# Poisson's ratio and transverse speed of sound of crystals of space group R3m

The table below lists the Poisson's ratio and transverse speed of sound of 8 crystals of space group R3m, all calculated with MACE-MPA-0 in MACE.

| crystal | Poisson's ratio | transverse speed of sound (km/s) |
|---|---|---|
| Si5Ge4C | 0.2942 | 3.17 |
| MgAlGaSe4 | 0.3190 | 1.94 |
| Hf2V2N3 | 0.3174 | 3.02 |
| In4As3P | 0.3257 | 2.08 |
| Mg2Pb3SeS4 | 0.2912 | 2.09 |
| Li2Ga2CdSn | 0.2904 | 1.87 |
| MgHgS2 | 0.3567 | 1.87 |
| BaTiO3 | 0.2943 | 2.92 |

In these crystals, the transverse speed of sound does not follow the Poisson's ratio in any clear way. The mean transverse speed of sound reaches 1.97 km/s in the 3 crystals that contain magnesium and 2.61 km/s in the remaining crystals. With a Poisson's ratio of 0.3190 against 0.3174, MgAlGaSe4 and Hf2V2N3 look alike, yet their transverse speeds of sound differ clearly: 1.94 km/s for MgAlGaSe4, 3.02 km/s for Hf2V2N3.